## Calculated effective electron mass and band gap for crystals that contain germanium

PBEsol calculations with VASP 6.6.1 were performed for 13 crystals that contain germanium, and the resulting effective electron mass and band gap are given in the table.

```json
[
  {"crystal": "Rb3Ge3I6BrCl2 (Cm)", "electron mass (mₑ)": 0.1, "band gap (eV)": 0.475},
  {"crystal": "Ge2B12C (Cm)", "electron mass (mₑ)": 0.3, "band gap (eV)": 0.599},
  {"crystal": "Ge2SnN4 (Imma)", "electron mass (mₑ)": 0.2, "band gap (eV)": 0.738},
  {"crystal": "Mg3BeGe4P8 (C2)", "electron mass (mₑ)": 0.3, "band gap (eV)": 0.961},
  {"crystal": "MgZn2GeO4 (Ima2)", "electron mass (mₑ)": 0.8, "band gap (eV)": 1.001},
  {"crystal": "ZrGe3O8 (Immm)", "electron mass (mₑ)": 0.3, "band gap (eV)": 1.579},
  {"crystal": "La6Ag2SiGeS14 (P3)", "electron mass (mₑ)": 0.9, "band gap (eV)": 1.817},
  {"crystal": "ZrSi3Ge2N8 (C2)", "electron mass (mₑ)": 0.5, "band gap (eV)": 1.841},
  {"crystal": "Zn2Si2GeO8 (C2/m)", "electron mass (mₑ)": 0.4, "band gap (eV)": 2.069},
  {"crystal": "ZrSiGeSnO8 (I-4m2)", "electron mass (mₑ)": 0.4, "band gap (eV)": 2.880},
  {"crystal": "Hf2GeSnO8 (P-4m2)", "electron mass (mₑ)": 1.1, "band gap (eV)": 3.969},
  {"crystal": "Hf2SiGeO8 (Fmm2)", "electron mass (mₑ)": 0.7, "band gap (eV)": 4.354},
  {"crystal": "Cs2GeF6 (Fm-3m)", "electron mass (mₑ)": 0.6, "band gap (eV)": 6.288}
]
```

In most cases, the band gap is larger where the effective electron mass is larger. This tendency is not followed by MgZn2GeO4 and ZrSiGeSnO8. Although the effective electron mass of MgZn2GeO4 is larger (0.8 mₑ against 0.4 mₑ), its band gap of 1.001 eV is smaller than the 2.880 eV of ZrSiGeSnO8. A similar exception is presented by La6Ag2SiGeS14 and Cs2GeF6. For La6Ag2SiGeS14, a larger effective electron mass was calculated (0.9 mₑ, compared with 0.6 mₑ for Cs2GeF6), but the band gap obtained for La6Ag2SiGeS14 (1.817 eV) is smaller than that of Cs2GeF6, which amounts to 6.288 eV. The upper end of the effective electron mass range is occupied by Hf2GeSnO8 (1.1 mₑ) and the lower end by Rb3Ge3I6BrCl2 (0.1 mₑ).